# Calculated transverse speed of sound and Young's modulus for crystals that contain chromium

What follows is a table of 13 crystals that contain chromium. For each, the transverse speed of sound and Young's modulus come from calculations with SevenNet-0, carried out in SevenNet.

```
crystal     structure  transverse speed of sound (km/s)  Young's modulus (GPa)
La2NbCrGe6      P-3m1                             2.203                     92
TiCrC            P3m1                             3.895                    201
MnCr4FeS8       F-43m                             2.495                     60
ZnCrGaFe         P4mm                             2.372                    118
CrB2           P6/mmm                             2.806                    120
ZrHfCr2W2        Imm2                             1.869                    119
MnCr2Sb3        P-3m1                             2.193                     89
CrMoN2           Pmm2                             3.502                    261
CrMoN2           R-3m                             2.647                    151
VCrB2             P-1                             4.123                    270
CrCo10W            Cm                             2.399                    158
ZrTiCrN3         Imm2                             3.892                    252
ZrTiCrN3         I4mm                             3.743                    234
```

- The highest Young's modulus belongs to VCrB2 (270 GPa), while MnCr4FeS8 has the lowest (60 GPa).
- Crystals with a higher transverse speed of sound tend to have a higher Young's modulus as well.
- One exception is MnCr4FeS8. Its transverse speed of sound of 2.495 km/s is higher than the 1.869 km/s of ZrHfCr2W2, but its Young's modulus, at 60 GPa, is lower than that of ZrHfCr2W2, at 119 GPa.
- The tendency does not hold for TiCrC and CrMoN2 (Pmm2) either. Here TiCrC is the crystal with the higher transverse speed of sound, 3.895 km/s as opposed to 3.502 km/s, while its Young's modulus (201 GPa) is lower than that of CrMoN2 (Pmm2) (261 GPa).
- On average, the Young's modulus is 224 GPa for the 4 crystals that contain nitrogen and 136 GPa for the remaining ones.